Distance to the site's neighbours, change in volume per atom and substitution energy for a set of germanium-doped crystals

Listed here are 15 germanium-doped crystals with their distance to the site's neighbours, change in volume per atom and substitution energy, calculated with PBE in VASP.

| crystal | crystal structure | defect | mean distance to neighbours (Å) | change in volume (%) | substitution energy (eV) |
|---|---|---|---|---|---|
| AlW2Si3 | P4mm | Ge-doped, cell of 24 atoms | 2.71 | 0.71 | 0.551 |
| Ba3Zn3P2TeO14 | P321 | Ge-doped, cell of 46 atoms | 1.78 | 1.05 | 4.843 |
| AlBi3O6 | R3 | Ge-doped, cell of 30 atoms | 2.33 | −0.28 | 1.024 |
| ZrHfCu2Si4 | P4mm | Ge-doped, cell of 32 atoms | 2.49 | 0.47 | 0.189 |
| Al2O3 | R3m | Ge-doped, cell of 35 atoms | 1.95 | 2.57 | 6.433 |
| GaIn3P4 | R3m | Ge-doped, cell of 32 atoms | 2.50 | 0.77 | 1.163 |
| SnF2 | P4_12_12 | Ge-doped, cell of 24 atoms | 2.08 | −0.90 | 0.519 |
| SnAs | rock salt | Ge-doped, cell of 32 atoms | 2.90 | −0.10 | 0.485 |
| Cu2Sb | P4/nmm | Ge-doped, cell of 24 atoms | 2.69 | −1.72 | 0.226 |
| Co3RhSi4 | R3 | Ge-doped, cell of 32 atoms | 2.64 | 0.81 | 0.845 |
| BaLaGaO4 | P2_12_12_1 | Ge-doped, cell of 28 atoms | 1.92 | −0.35 | 1.752 |
| TaAlSiC | R3m | Ge-doped, cell of 28 atoms | 2.93 | 0.56 | 0.027 |
| AlGa2As2N | Imm2 | Ge-doped, cell of 30 atoms | 2.41 | 0.21 | 1.050 |
| InPt5P | P4/mmm | Ge-doped, cell of 28 atoms | 2.52 | 0.94 | 0.243 |
| In2BAs2P | I-4m2 | Ge-doped, cell of 30 atoms | 2.69 | 3.70 | −1.617 |

Where the distance to the site's neighbours is larger, the substitution energy is usually lower. The tendency does not hold for Ge-doped AlW2Si3 and Ge-doped ZrHfCu2Si4. Although the distance to the site's neighbours of Ge-doped AlW2Si3 is larger (2.71 Å against 2.49 Å), its substitution energy is higher (0.551 eV against 0.189 eV). A second deviation occurs for Ge-doped GaIn3P4 and Ge-doped SnF2. Although the distance to the site's neighbours of Ge-doped GaIn3P4 is larger (2.50 Å against 2.08 Å), its substitution energy is higher (1.163 eV against 0.519 eV). The 4 crystals that contain oxygen have a mean substitution energy of 3.513 eV. The others have a mean of 0.335 eV. The highest substitution energy in the table is that of Ge-doped Al2O3, 6.433 eV. The lowest is that of Ge-doped In2BAs2P, −1.617 eV. The defects are neutral. Their energies are for atoms exchanged with the pure elements.